# The band gap on the k-point mesh and net spin moment per atom of crystals of space group P6_3/mmc

This table gives the band gap on the k-point mesh and net spin moment per atom of 11 crystals of space group P6_3/mmc. The figures were calculated, using PBE+U within VASP. A gap below 0.1 eV counts as zero.

<table>
<tr><th>crystal</th><th>gap on the k-point mesh (eV)</th><th>net moment per atom (μB)</th></tr>
<tr><td>Cs3Zn2CoF9</td><td>3.54</td><td>0.20</td></tr>
<tr><td>CsEuI3</td><td>2.40</td><td>1.40</td></tr>
<tr><td>Cs3Co2F9</td><td>1.85</td><td>0.57</td></tr>
<tr><td>Rb3Co2F9</td><td>1.84</td><td>0.57</td></tr>
<tr><td>K3Co2F9</td><td>1.83</td><td>0.57</td></tr>
<tr><td>Ga2Co4O7</td><td>0.68</td><td>0.00</td></tr>
<tr><td>Gd9W4Sb</td><td>0.00</td><td>5.02</td></tr>
<tr><td>Eu2ReTc3</td><td>0.00</td><td>2.31</td></tr>
<tr><td>Gd2OsRe3</td><td>0.00</td><td>2.33</td></tr>
<tr><td>Eu2Al3Ir</td><td>0.00</td><td>2.40</td></tr>
<tr><td>Gd2NiP2</td><td>0.00</td><td>2.84</td></tr>
</table>

There is a tendency, rather than a strict rule, for a larger net spin moment per atom to accompany a smaller band gap on the k-point mesh. One case running against this is CsEuI3, whose net spin moment per atom (1.40 μB) exceeds that of Ga2Co4O7 (0.00 μB) while its band gap on the k-point mesh (2.40 eV) is larger than that of Ga2Co4O7 (0.68 eV). Down the group, the band gap on the k-point mesh climbs steadily: K3Co2F9 1.83 eV, Rb3Co2F9 1.84 eV, Cs3Co2F9 1.85 eV.